# Calculated minimum direct gaps of crystals of the CdI2 type

This table contains 6 crystals of the CdI2 type. Their minimum direct gaps were computed in FLEUR MaX-R8.1 with WC. The crystal structures had been relaxed with PBE+D3(BJ) before these calculations were made. The values of mean atomic mass were obtained from the formula, not from the calculations.

| crystal | mean atomic mass (u) | minimum direct gap (eV) |
|---|---|---|
| MgF2 | 20.77 | 6.8 |
| MgCl2 | 31.74 | 5.4 |
| MgBr2 | 61.37 | 4.3 |
| MgI2 | 92.70 | 3.6 |
| ZrS2 | 51.78 | 1.4 |
| HfSe2 | 112.14 | 1.3 |

The largest minimum direct gap in the table is found for MgF2 (6.8 eV), the smallest for HfSe2 (1.3 eV). Crystals with a higher mean atomic mass tend to have a smaller minimum direct gap. This tendency is not followed by MgBr2 and ZrS2. Although MgBr2 has the higher mean atomic mass (61.37 u, compared with 51.78 u for ZrS2), its minimum direct gap of 4.3 eV is larger than the 1.4 eV of ZrS2. The minimum direct gap is seen to fall at every step of the series MgF2 6.8 eV, MgCl2 5.4 eV, MgBr2 4.3 eV, MgI2 3.6 eV, in which a single element is replaced by the next one down its group.